### Minimum direct gap and effective electron mass across crystals that contain zinc

Here are 15 crystals that contain zinc with their minimum direct gap and effective electron mass. The values come from LDA calculations run in SIESTA.

| crystal | structure | minimum direct gap (eV) | electron mass (mₑ) |
|---|---|---|---|
| TiZnCu2Se2S2 | Fmm2 | 0.63 | 1.074 |
| TiZnI6 | R-3 | 0.46 | 1.052 |
| ZnSn3O4 | P4mm | 1.15 | 0.448 |
| HfZn4SiO8 | I-4 | 2.75 | 0.339 |
| Mg5ZnO6 | C2/m | 4.07 | 0.334 |
| Zn3CdCl8 | R-3m | 4.04 | 0.327 |
| CaZn2P2 | P-3m1 | 1.12 | 0.314 |
| MgZnO2 | I-42d | 2.15 | 0.272 |
| CaZn3O4 | I-42m | 1.74 | 0.272 |
| Cs2Zn3TeN2 | P6/mmm | 0.80 | 0.219 |
| MgZn2CdS4 | P3m1 | 1.80 | 0.176 |
| Zn6TeS5 | P31m | 1.92 | 0.164 |
| YZn3As2P | P-6m2 | 0.86 | 0.091 |
| ZnTe | R3m | 1.30 | 0.082 |
| ZnCd3Te4 | Cm | 0.77 | 0.063 |

Of all the crystals here, ZnCd3Te4 has the smallest effective electron mass, 0.063 mₑ, and TiZnCu2Se2S2 the largest, 1.074 mₑ. Within this table, knowing the effective electron mass doesn't help much in guessing the minimum direct gap.